**Crystals of four elements: calculated volume per atom and formation energy**

The volume per atom and formation energy given below for 7 crystals of four elements come from calculations with LDA in CP2K. The mean atomic mass listed in the table is taken from the formula rather than from the calculations.

| crystal | structure | volume per atom (Å³) | mean atomic mass (u) | formation energy (eV/atom) |
|---|---|---|---|---|
| V2SiP2S2 | P-6m2 | 15.579 | 36.58 | -0.4481 |
| Y2ScAlN4 | P2/m | 11.782 | 38.22 | -1.9128 |
| Al2Si2TeS | P2/m | 23.514 | 44.97 | -0.4532 |
| GaBSbP | P3m1 | 18.580 | 58.32 | -0.0322 |
| YGeSbS4 | I-4m2 | 22.019 | 58.79 | -0.9342 |
| AlGaIn2As4 | P-42m | 24.801 | 78.25 | -0.2937 |
| Zn6CdTe4Se3 | R3m | 25.722 | 89.43 | -0.4826 |

- Within this table, the formation energy and the volume per atom show no clear relation to each other.
- The highest formation energy in the table belongs to GaBSbP, at -0.0322 eV/atom, while Y2ScAlN4 has the lowest, at -1.9128 eV/atom.
- A similar formation energy, -0.4481 eV/atom for V2SiP2S2 and -0.4532 eV/atom for Al2Si2TeS, does not mean a similar volume per atom here: the values are 15.579 Å³ and 23.514 Å³.